Electron affinity, ionisation energy and band gap in films with (100) faces, calculated values

Calculated data: electron affinity, ionisation energy and band gap of 8 films with (100) faces. Method: LDA. Program: VASP 6.6.1. Relaxation of the structures was done earlier, with PBEsol.

```
crystal	crystal structure	film	electron affinity (eV)	ionisation energy (eV)	band gap (eV)
AlNO4(100)	P2_1	7.8 Å	6.15	8.292	2.1
RbLiSe(100)	P4/nmm	6.8 Å	2.51	4.236	1.7
Ga3AsP2(100)	I-4m2	3.9 Å	3.85	5.475	1.6
SnO2(100)	rutile	9.5 Å	6.78	8.374	1.6
Y2TeO2(100)	I4/mmm	3.9 Å	3.52	4.697	1.2
Pb2SeS(100)	Pmn2_1	8.6 Å	3.81	4.755	0.9
Al4GaAs5(100)	I-4	18.0 Å	4.53	5.144	0.6
IrWO4(100)	P-42_1m	9.2 Å	5.46	5.675	0.2
```

Ionisation energy and electron affinity tend to rise together. Where the ionisation energy is higher, the electron affinity is mostly larger. Compare Ga3AsP2(100) with Al4GaAs5(100). Ga3AsP2(100) has the higher ionisation energy (5.475 eV against 5.144 eV), but its electron affinity is smaller (3.85 eV against 4.53 eV).

The highest ionisation energy is that of SnO2(100), at 8.374 eV. The lowest ionisation energy is that of RbLiSe(100), at 4.236 eV. The mean ionisation energy is 6.760 eV over the 4 crystals that contain oxygen. Over the others it is 4.902 eV.